# Summary of maximum gap near the Fermi level and substitution energy for point defects in crystals that contain selenium

Calculations with PBEsol in VASP were carried out for 11 point defects in crystals that contain selenium, and the resulting maximum gap near the Fermi level and substitution energy are collected below.

| crystal | crystal structure | defect | max. gap near the Fermi level (eV) | substitution energy (eV) |
|---|---|---|---|---|
| Al2Se3 | R3 | Sb-doped, cell of 40 atoms | 1.24 | 1.862 |
| Mg2Cd4TeSe5 | P3m1 | Be-doped, cell of 48 atoms | 0.26 | 1.534 |
| ZnCdTeSe | R3m | Cu-doped, cell of 28 atoms | 0.62 | 1.312 |
| Zn2TeSe | R3m | Cl-doped, cell of 28 atoms | 0.47 | 1.022 |
| Sc2TeSe2 | – | As-doped, sheet, cell of 35 atoms | 0.81 | 0.845 |
| MgZnSeS | P3m1 | Te-doped, cell of 36 atoms | 1.82 | 0.707 |
| MnSe | R-3m | P-doped, cell of 28 atoms | 0.28 | 0.676 |
| CdSe | zinc blende | In-doped, cell of 32 atoms | 0.35 | 0.643 |
| Cu2ZnSnSe4 | I-42m | Al-doped, cell of 32 atoms | 0.27 | -0.263 |
| La2SeO2 | P-3m1 | S-doped, cell of 30 atoms | 2.35 | -0.317 |
| Ba2GeTe2Se2 | P2_1/m | I-doped, cell of 28 atoms | 0.43 | -0.563 |

Of the crystals listed, Sb-doped Al2Se3 has the highest substitution energy, at 1.862 eV, and I-doped Ba2GeTe2Se2 the lowest, at -0.563 eV. Within this set, the substitution energy cannot be inferred from the maximum gap near the Fermi level, as no clear relation between them is seen.